Here we look at 12 crystals that contain lithium. Their band gap and effective electron mass, given in the table, come from calculations with LDA (VWN) carried out in FLEUR. Before these calculations, the structures were relaxed with PBE, a different method. Only the mean atomic mass does not stem from the calculations, since the formula already determines it. It should be kept in mind that such calculations cannot tell us whether every one of these crystals can be made. Some are known only on paper.

| crystal | structure | mean atomic mass (u) | band gap (eV) | electron mass (mₑ) |
|---|---|---|---|---|
| Na7LiO4 | P-43m | 19 | 2.01 | 0.335 |
| Li2TaSbO6 | P4/m | 41 | 1.54 | 0.351 |
| NaLiBrCl | R3m | 36 | 4.14 | 0.370 |
| Na5Li3O4 | P-43m | 17 | 2.55 | 0.400 |
| Li2TaNbO6 | P4/m | 38 | 1.95 | 0.442 |
| LiAlO2 | R-3m | 16 | 6.11 | 0.515 |
| Li3Al2GaO6 | C2/m | 20 | 4.89 | 0.516 |
| LiBiO3 | R-3c | 53 | 0.51 | 0.530 |
| Li6CdO4 | P4_2/nmc | 20 | 2.67 | 0.537 |
| Li6HgO4 | P4_2/nmc | 28 | 1.80 | 0.543 |
| Li2NbBiO6 | R-3 | 41 | 1.22 | 0.765 |
| Li2SnF6 | P-31m | 27 | 4.82 | 0.787 |

The effective electron mass ranges from 0.335 mₑ for Na7LiO4 up to 0.787 mₑ for Li2SnF6. No clear connection between the mean atomic mass and the effective electron mass can be read from these values. For the 3 crystals that contain sodium, the effective electron mass averages 0.368 mₑ, whereas the remaining crystals have a mean of 0.554 mₑ.